Computed values for films with (110) faces that contain nitrogen: electron affinity, ionisation energy, band gap and surface energy

Listed here are 6 films with (110) faces that contain nitrogen with their electron affinity, ionisation energy, band gap and surface energy, all calculated with PBE using VASP.

```
crystal         crystal structure    film  electron affinity (eV)  ionisation energy (eV)  band gap (eV)  surface energy (J/m²)
NbNO(110)                  I4_1md   9.7 Å                    4.61                    6.29            1.7                  1.297
YN(110)                 rock salt  10.4 Å                    2.29                    2.89            0.6                  2.091
GaN(110)              zinc blende  11.2 Å                    4.32                    5.73            1.4                  1.708
Y2Sc2InN5(110)             I4/mmm   4.8 Å                    2.30                    3.33            1.0                  0.868
ScN(110)                rock salt   6.4 Å                    2.52                    3.50            1.0                  2.477
ScAlN2(110)                P4/mmm   6.5 Å                    2.45                    3.62            1.2                  0.992
```

On the whole, a larger band gap goes with a higher ionisation energy. The largest band gap in the table belongs to NbNO(110), at 1.7 eV, and the smallest to YN(110), at 0.6 eV.